# Density of states near the Fermi level, density and volume per atom for a set of crystals of four elements

For this exercise we took 6 crystals of four elements and calculated their density of states near the Fermi level, density and volume per atom with PBE, using VASP. The results are in the table. We did not calculate the mean atomic mass. It came straight from the formula of each crystal.

| crystal | DOS within 0.2 eV of the Fermi level (states/eV per atom) | mean atomic mass (u) | density (g/cm³) | volume per atom (Å³) |
|---|---|---|---|---|
| ZrHfPdP (P2_1/m) | 0.7 | 101.78 | 9.36 | 18.052 |
| BiSbTe2Se (Imm2) | 0.6 | 132.98 | 7.03 | 31.406 |
| NbGaGeC (R3m) | 0.4 | 61.82 | 5.90 | 17.396 |
| Zr2VCN2 (P3m1) | 0.4 | 45.57 | 6.73 | 11.241 |
| ZrHf3TiN5 (Imm2) | 0.3 | 74.46 | 10.84 | 11.401 |
| Li3Ag3SbAs (P3m1) | 0.1 | 67.64 | 5.81 | 19.339 |

Next we compared the mean atomic mass with the volume per atom. Crystals with a higher mean atomic mass mostly had a larger volume per atom as well, though not in every case. Not all crystals followed this. Compared with Li3Ag3SbAs, ZrHfPdP had a higher mean atomic mass, 101.78 u against 67.64 u, and still a smaller volume per atom, 18.052 Å³ against 19.339 Å³. Looking down the volume per atom column, we found the largest value for BiSbTe2Se (31.406 Å³) and the smallest for Zr2VCN2 (11.241 Å³). Averaged over the 3 crystals that contain zirconium, the volume per atom was 13.565 Å³. Averaged over the others, it was 22.714 Å³.

With PBE, volumes usually come out slightly larger than measured, and densities therefore slightly too low.